This data set holds 6 point defects in crystals that contain oxygen with their change in volume per atom, maximum gap near the Fermi level and distance to the site's neighbours, all calculated with AM05 using VASP 6.6.1.

| crystal | crystal structure | defect | change in volume (%) | max. gap near the Fermi level (eV) | mean distance to neighbours (Å) |
|---|---|---|---|---|---|
| SiSn6O8 | F-43m | 16.7% Ge | -2.150 | 1.565 | 1.881 |
| CsAlO2 | Fd-3m | F-doped, cell of 32 atoms | 1.927 | 4.022 | 1.911 |
| TiSiO4 | Cmmm | 12.5% F | 2.034 | 1.533 | 2.063 |
| AlBiO3 | R3c | In-doped, cell of 40 atoms | 4.145 | 2.776 | 2.113 |
| ZnO | rock salt | 12.5% Y | 8.734 | 0.704 | 2.246 |
| ZrO2 | P4_2/nmc | La-doped, cell of 24 atoms | 4.812 | 4.056 | 2.379 |

The largest change in volume per atom in the table belonged to ZnO with 12.5% Y (8.734 %), the smallest to SiSn6O8 with 16.7% Ge (-2.150 %). Where the change in volume per atom was larger, the distance to the site's neighbours was mostly larger too. Not every pair followed it. ZnO with 12.5% Y had a larger change in volume per atom than La-doped ZrO2 (8.734 % against 4.812 %), but a distance to the site's neighbours of 2.246 Å, which was smaller than the 2.379 Å of La-doped ZrO2.